A table of point defects in crystals that contain arsenic with maximum atomic spin moment and maximum gap near the Fermi level

Here are 7 point defects in crystals that contain arsenic. We calculated their maximum atomic spin moment and maximum gap near the Fermi level with HSE06, using VASP 6.6.1. We didn't relax the structures in this step. They'd been relaxed with PBEsol before.

| crystal | crystal structure | defect | max. spin moment of an atom (μB) | max. gap near the Fermi level (eV) |
|---|---|---|---|---|
| Ga3In2As4P | R3m | As-on-In antisite (next to 1 As and 3 P), cell of 30 atoms | 0.00 | 0.34 |
| GaIn3As2P2 | Pm | P interstitial, cell of 33 atoms | 0.18 | 0.71 |
| Al8BiAs7 | Pmm2 | Al-on-As antisite (site 3 of 5), cell of 32 atoms | 0.00 | 0.75 |
| Al4GaAs5 | Cm | Pb-doped, cell of 50 atoms | 0.09 | 1.26 |
| AsI3 | – | Ge-doped, sheet, cell of 32 atoms | 0.19 | 1.85 |
| Ca2AsCl | P3m1 | Ag-doped, +1.5% biaxial strain in the (0001) plane, cell of 36 atoms | 0.10 | 1.94 |
| CsAs4F13 | I-4 | O-doped, cell of 36 atoms | 0.28 | 3.50 |

Put the maximum atomic spin moment next to the maximum gap near the Fermi level. Mostly, when one goes up, so does the other. The trend isn't perfect. Compare the P interstitial in GaIn3As2P2 with Pb-doped Al4GaAs5. Maximum atomic spin moment: 0.18 μB and 0.09 μB. Maximum gap near the Fermi level: 0.71 eV and 1.26 eV. So the P interstitial in GaIn3As2P2 has the larger maximum atomic spin moment, but its maximum gap near the Fermi level is smaller.

For the maximum gap near the Fermi level, the two ends are O-doped CsAs4F13 at 3.50 eV and the As-on-In antisite in Ga3In2As4P at 0.34 eV. Split the table. The 3 crystals that contain gallium have a mean maximum gap near the Fermi level of 0.77 eV. The others have 2.01 eV.